# Comparison of crystals that contain mercury by volume per atom and density

The table lists volume per atom and density for 16 crystals that contain mercury, calculated with optB86b-vdW in VASP. The atomic mass column needs no calculation. Each value derives from the formula.

```json
[
  {"crystal": "HgTe", "structure": "P6_3/mmc", "volume per atom (Å³)": 34.996, "mean atomic mass (u)": 164.09, "density (g/cm³)": 7.8},
  {"crystal": "Cd3HgSe4", "structure": "P-43m", "volume per atom (Å³)": 29.240, "mean atomic mass (u)": 106.71, "density (g/cm³)": 6.1},
  {"crystal": "Cd3HgO4", "structure": "Pm-3m", "volume per atom (Å³)": 13.636, "mean atomic mass (u)": 75.23, "density (g/cm³)": 9.2},
  {"crystal": "Rb2Hg7", "structure": "P-3m1", "volume per atom (Å³)": 30.888, "mean atomic mass (u)": 175.01, "density (g/cm³)": 9.4},
  {"crystal": "Mg2Hg3SeS4", "structure": "R3m", "volume per atom (Å³)": 25.536, "mean atomic mass (u)": 85.76, "density (g/cm³)": 5.6},
  {"crystal": "Hg5Se3S2", "structure": "I-4m2", "volume per atom (Å³)": 28.454, "mean atomic mass (u)": 130.40, "density (g/cm³)": 7.6},
  {"crystal": "HgGeS", "structure": "P3m1", "volume per atom (Å³)": 25.467, "mean atomic mass (u)": 101.76, "density (g/cm³)": 6.6},
  {"crystal": "HgS", "structure": "P3_221", "volume per atom (Å³)": 24.021, "mean atomic mass (u)": 116.33, "density (g/cm³)": 8.0},
  {"crystal": "Cd2HgSeS2", "structure": "P3m1", "volume per atom (Å³)": 26.903, "mean atomic mass (u)": 94.75, "density (g/cm³)": 5.8},
  {"crystal": "GaHgTe2", "structure": "I4/mcm", "volume per atom (Å³)": 28.124, "mean atomic mass (u)": 131.38, "density (g/cm³)": 7.8},
  {"crystal": "CdHg3O4", "structure": "Pm", "volume per atom (Å³)": 15.638, "mean atomic mass (u)": 97.27, "density (g/cm³)": 10.3},
  {"crystal": "HgS", "structure": "wurtzite", "volume per atom (Å³)": 26.325, "mean atomic mass (u)": 116.33, "density (g/cm³)": 7.3},
  {"crystal": "HgSiN2", "structure": "P-6m2", "volume per atom (Å³)": 14.775, "mean atomic mass (u)": 64.17, "density (g/cm³)": 7.2},
  {"crystal": "Zn3HgTeSe2S", "structure": "Pm", "volume per atom (Å³)": 25.188, "mean atomic mass (u)": 89.29, "density (g/cm³)": 5.9},
  {"crystal": "ZnHgSe2", "structure": "R3m", "volume per atom (Å³)": 26.332, "mean atomic mass (u)": 105.98, "density (g/cm³)": 6.7},
  {"crystal": "K2Hg7", "structure": "P-3m1", "volume per atom (Å³)": 29.286, "mean atomic mass (u)": 164.70, "density (g/cm³)": 9.3}
]
```

A higher mean atomic mass mostly goes with a larger volume per atom. Exceptions exist, among them HgS (P3_221) and Cd2HgSeS2. The mean atomic mass of HgS (P3_221) is higher (116.33 u versus 94.75 u), while its volume per atom is smaller (24.021 Å³ versus 26.903 Å³).